## Calculated volume per atom, density and density of states near the Fermi level of crystals that contain nickel

The calculations covered 13 crystals that contain nickel. They were done in VASP with PBE+rVV10L. The table records the volume per atom, density and density of states near the Fermi level for each.

| crystal | volume per atom (Å³) | density (g/cm³) | DOS within 0.2 eV of the Fermi level (states/eV per atom) |
|---|---|---|---|
| Ta2Ni (antifluorite) | 17.411 | 13.4 | 1.2 |
| CoNiCuRu (F-43m) | 12.135 | 9.7 | 1.1 |
| Mn2FeNi (P4/mmm) | 11.659 | 8.0 | 0.9 |
| Fe6NiPt (P4/mmm) | 12.243 | 10.0 | 0.9 |
| NiAgAsCl (R3m) | 18.181 | 6.3 | 0.7 |
| ZnNi3N (Pm-3m) | 10.580 | 8.0 | 0.7 |
| FeNi (P4/mmm) | 11.151 | 8.5 | 0.6 |
| ZnNi (CsCl type) | 11.957 | 8.6 | 0.6 |
| Al3CoNi2 (P4/mmm) | 11.855 | 6.0 | 0.5 |
| GaNi (CsCl type) | 12.275 | 8.7 | 0.4 |
| MnZnNi2 (Pmmm) | 12.011 | 8.2 | 0.4 |
| AlNi (CsCl type) | 12.014 | 5.9 | 0.4 |
| Ni2SiGe (Pmc2_1) | 12.886 | 7.0 | 0.3 |

The volume per atom was largest for NiAgAsCl (18.181 Å³) and smallest for ZnNi3N (10.580 Å³). Volume per atom and density showed no clear relation in this table. Density is the mean atomic mass divided by the volume per atom. With mass in u and volume in Å³, the quotient times 1.6605 gives g/cm³. A similar volume per atom did not mean a similar density. CoNiCuRu and AlNi had volume per atom values of 12.135 Å³ and 12.014 Å³, but density values of 9.7 g/cm³ and 5.9 g/cm³.